Band gap, volume per atom, elastic constant C13 and Debye temperature for a set of crystals of space group P3m1

For 11 crystals of space group P3m1 I calculated the band gap, volume per atom, elastic constant C13 and Debye temperature with PBE, running the calculations in VASP. The table lists the results.

```
crystal     band gap (eV)  volume per atom (Å³)  C13 (GPa)  elastic Debye temperature (K)
CuAgBr2             0.394                  27.0         28                          129.7
Pb3TeSeS            0.576                  30.7         34                          194.8
TaNbGe              0.000                  18.4        138                          231.3
Ga2InBSb4           0.000                  28.5         22                          235.7
ZrWSi               0.000                  18.3        132                          252.4
ZnBeCdS3            1.752                  20.0         42                          328.1
Al2Ga3InP6          1.116                  21.7         36                          419.9
Al2AsN              0.000                  16.3         58                          451.7
YScInN3             1.192                  13.1         86                          554.8
Al2InN3             1.082                  12.4         79                          609.1
B4AsPN2             0.000                   9.4         62                          915.4
```

As a rule, the volume per atom is smaller where the elastic constant C13 is higher, though not in every case. Against this tendency, the volume per atom of TaNbGe (18.4 Å³) is larger than that of B4AsPN2 (9.4 Å³), although TaNbGe has a higher elastic constant C13 (138 GPa against 62 GPa). In this table TaNbGe reaches the highest elastic constant C13, 138 GPa, while Ga2InBSb4 has the lowest elastic constant C13, 22 GPa.